Values of density of states near the Fermi level, work function and surface energy for films with (110) faces

Below are 9 films with (110) faces with their density of states near the Fermi level, work function and surface energy. The values come from calculations with PBE, run in PySCF.

| crystal | crystal structure | film | DOS within 0.2 eV of the Fermi level (states/eV per atom) | work function (eV) | surface energy (J/m²) |
|---|---|---|---|---|---|
| TaW(110) | CsCl type | 9.2 Å | 0.841 | 4.887 | 2.9 |
| AlRu(110) | CsCl type | 10.6 Å | 0.985 | 4.816 | 2.3 |
| NbAlRu2(110) | P4/mmm | 4.4 Å | 0.879 | 4.714 | 2.2 |
| WMo3(110) | P4/mmm | 4.5 Å | 0.926 | 4.635 | 2.9 |
| Mo(110) | bcc | 15.7 Å | 0.795 | 4.633 | 2.9 |
| WMoSi4(110) | P4/mmm | 6.8 Å | 0.621 | 4.334 | 2.2 |
| MoSiGe(110) | I4mm | 11.6 Å | 0.534 | 4.298 | 1.9 |
| MoGe2(110) | I4/mmm | 11.8 Å | 0.668 | 4.291 | 1.7 |
| LaAs(110) | rock salt | 11.0 Å | 0.347 | 3.239 | 1.1 |

- Crystals with a larger work function mostly have a higher density of states near the Fermi level too.
- Compare TaW(110) and WMo3(110). The work function is larger for TaW(110) (4.887 eV) than for WMo3(110) (4.635 eV). The density of states near the Fermi level is lower for TaW(110) (0.841 states/eV per atom) than for WMo3(110) (0.926 states/eV per atom).
- The density of states near the Fermi level is highest for AlRu(110) (0.985 states/eV per atom) and lowest for LaAs(110) (0.347 states/eV per atom).